Crystals of two elements: mean nearest-neighbour distance and formation energy from calculations

What you see in the table are the mean nearest-neighbour distance and formation energy of 15 crystals of two elements, calculated with LDA using SIESTA. The column with the mean atomic mass needs no calculation at all. You can read it off the formula.

```
crystal               mean atomic mass (u)  mean nearest-neighbour distance (Å)  formation energy (eV/atom)
HfO2 (I4_1/amd)                      70.16                               2.0349                     -3.9440
HfSe2 (Pca2_1)                      112.14                               2.6055                     -1.2328
Al2Pd (antifluorite)                 53.46                               2.5361                     -0.5841
MoSi2 (P6_222)                       50.71                               2.5409                     -0.5624
InSe (Pnnm)                          96.90                               2.6536                     -0.5204
CuO2 (I4_1/amd)                      31.85                               1.8456                     -0.2340
HfZn3 (Cu3Au type)                   93.66                               2.7561                     -0.2069
GeS2 (Pa-3)                          45.58                               2.4526                     -0.1842
HfMo2 (cubic Laves)                 123.46                               2.7836                     -0.1549
VW (Fd-3m)                          117.39                               2.6357                     -0.0929
SiGe (R3m)                           50.36                               2.3815                      0.0168
Pd3Ir (C2/c)                        127.87                               2.6602                      0.0723
Co2Ir (CdI2 type)                   103.36                               2.4447                      0.0976
CuAg (Pmmn)                          85.71                               2.6127                      0.1499
Li2C3 (C2/m)                          9.98                               1.7055                      0.3538
```

Roughly speaking, the crystals that have the higher mean atomic mass are also the ones with the larger mean nearest-neighbour distance, though there are exceptions. Not every pair fits. For HfO2 the mean atomic mass is 70.16 u and for GeS2 it is 45.58 u, so HfO2 is ahead there. Its mean nearest-neighbour distance, however, is smaller: 2.0349 Å for HfO2, 2.4526 Å for GeS2. If you scan the mean nearest-neighbour distance column, the top value belongs to HfMo2 with 2.7836 Å and the bottom value to Li2C3 with 1.7055 Å.